Crystals of three elements compared by band gap and density

Each row is one of 11 crystals of three elements, with its calculated band gap and density. The method was WC, and the program was GPAW.

| crystal | structure | band gap (eV) | density (g/cm³) |
|---|---|---|---|
| In4Ni3Ag | Im-3m | 0.00 | 9.6 |
| Lu2SeO2 | P-3m1 | 1.96 | 9.6 |
| LuGaO3 | cubic perovskite | 2.98 | 8.7 |
| CoNi2Sn6 | I4/mmm | 0.00 | 8.4 |
| ZrCoSb | half-Heusler | 1.08 | 8.3 |
| Ba3PbO4 | Amm2 | 1.70 | 7.0 |
| Zr2TiIn | P4/mmm | 0.00 | 7.0 |
| InAgS2 | P3m1 | 0.00 | 4.9 |
| ScGaO3 | P6_3/mmc | 2.62 | 4.8 |
| AlGa3P4 | P-4m2 | 1.49 | 3.6 |
| AlBP2 | P-4m2 | 0.53 | 2.6 |

Across these rows, density and band gap vary without a clear pattern.